For 10 films that contain oxygen we give the minimum direct gap, mean nearest-neighbour distance and electron affinity. All values were computed with LDA using GPAW.

```
crystal,crystal structure,film,minimum direct gap (eV),mean nearest-neighbour distance (Å),electron affinity (eV)
BaCO3(001),Pnma,17.8 Å,3.7,1.559,0.734
ZrSiO4(110),I4_1/amd,9.3 Å,4.5,1.713,3.721
GeO2(100),rutile,4.4 Å,2.8,1.818,6.254
YTaO4(010),P2/c,10.7 Å,4.3,1.937,3.728
HfO2(100),P4_2/nmc,5.3 Å,2.4,2.072,2.355
MgO(001),–,"8 Å, Mg at the surface",3.7,2.074,1.793
KScO2(11-20),R-3m,4.8 Å,2.3,2.172,1.681
LuOF(0001),R-3m,12.4 Å,4.8,2.220,2.297
Ba2SnO4(001),I4/mmm,13.2 Å,2.8,2.228,1.396
CaO(001),rock salt,14.2 Å,3.1,2.327,1.267
```

No consistent trend connects the minimum direct gap with the mean nearest-neighbour distance in the table.